## Calculated density of states near the Fermi level and work function for films that contain tantalum

The table below lists the density of states near the Fermi level and work function of 7 films that contain tantalum, calculated with PBE in SIESTA 5.4.2. Structural relaxation was done beforehand, with PBEsol.

```
crystal          crystal structure                    film  DOS within 0.2 eV of the Fermi level (states/eV per atom)  work function (eV)
TaN(11-20)                 WC type                  10.2 Å                                                      0.414               4.083
Ta3Nb2N5(11-20)                  –  7 Å, Nb at the surface                                                      0.512               3.590
TaWC(11-20)                   P3m1                   6.1 Å                                                      0.705               3.615
TiTaSi2(11-20)               P-6m2                   7.3 Å                                                      0.741               3.201
TaAlCo2(110)                P4/mmm                   5.9 Å                                                      0.765               4.134
TaGe2(0001)                 P6_222                   9.0 Å                                                      0.819               4.185
Ta2GeTe(010)                  Imm2                   3.6 Å                                                      1.017               4.433
```

Ta2GeTe(010) has the largest work function in the table, at 4.433 eV, whereas the smallest work function belongs to TiTaSi2(11-20), at 3.201 eV. On the whole, the work function is larger where the density of states near the Fermi level is higher. The trend does not hold everywhere. Compare TiTaSi2(11-20) and TaN(11-20), with a density of states near the Fermi level of 0.741 states/eV per atom and 0.414 states/eV per atom respectively. Although TiTaSi2(11-20) has the higher density of states near the Fermi level, its work function of 3.201 eV is smaller than the 4.083 eV found for TaN(11-20).